Below are 11 crystals that contain phosphorus. Their formation energy, density, volume per atom and band gap come from vdW-DF3-opt1 calculations carried out in Quantum ESPRESSO.

```
crystal    structure  formation energy (eV/atom)  density (g/cm³)  volume per atom (Å³)  band gap (eV)
Al2PN           P3m1                     -0.8046             2.71                  15.2            0.0
CaMg2AsP        P3m1                     -1.0192             2.94                  22.0            1.3
GaAlP2         I-42d                     -0.5259             3.23                  20.4            1.6
Be2SiSnP4        I-4                     -0.3229             3.30                  18.1            0.8
BaMg2AsP        P3m1                     -1.0078             3.79                  25.6            1.1
Li2AgPSe4      I-42m                     -0.5324             4.28                  22.7            1.2
PTeI            P3m1                     -0.1347             5.43                  29.1            0.8
Cu2AgPSe4      I-42m                     -0.0993             5.62                  21.5            0.0
AgPN2          I-42d                     -0.1942             6.30                  11.0            2.0
Ag2AsPN4         I-4                      0.1395             6.63                  11.8            1.2
AgAu2PSe4      I-42m                      0.0741             7.18                  24.5            0.0
```

AgAu2PSe4 has the highest density in the table, 7.18 g/cm³, and Al2PN the lowest, 2.71 g/cm³. A higher formation energy tends to go with a higher density in this table.

For GaAlP2 and BaMg2AsP, the formation energy is -0.5259 eV/atom and -1.0078 eV/atom, and the density is 3.23 g/cm³ and 3.79 g/cm³. Here the crystal with the higher formation energy has the lower density, against the tendency. The 5 crystals that contain silver have a mean density of 6.00 g/cm³, the others one of 3.57 g/cm³.